# Table of band gap and effective hole mass for crystals that contain magnesium

This step of the workflow collects the band gap and effective hole mass of 8 crystals that contain magnesium, each calculated with AM05 using SIESTA 5.4.2. The calculations start from structures that were relaxed earlier with PBE.

| crystal | band gap (eV) | hole mass (mₑ) |
|---|---|---|
| MgZn5O6 (P3m1) | 1.16 | 0.6 |
| MgNiO2 (P3m1) | 0.35 | 1.6 |
| MgZn4O5 (Cm) | 1.22 | 0.6 |
| MgZn4CdO6 (P3m1) | 0.47 | 0.6 |
| Mg2ZnGeO4 (P4mm) | 0.73 | 1.5 |
| Mg2ZnCdO4 (P4mm) | 0.45 | 0.7 |
| Mg4Zn3O7 (Imm2) | 2.16 | 2.3 |
| Mg4CdSe5 (R3m) | 1.74 | 0.5 |

The values in the table do not show any clear tendency linking the band gap with the effective hole mass. The largest band gap in the table belongs to Mg4Zn3O7 (2.16 eV), and the smallest to MgNiO2 (0.35 eV). The band gaps obtained with AM05 usually fall below those found in measurements.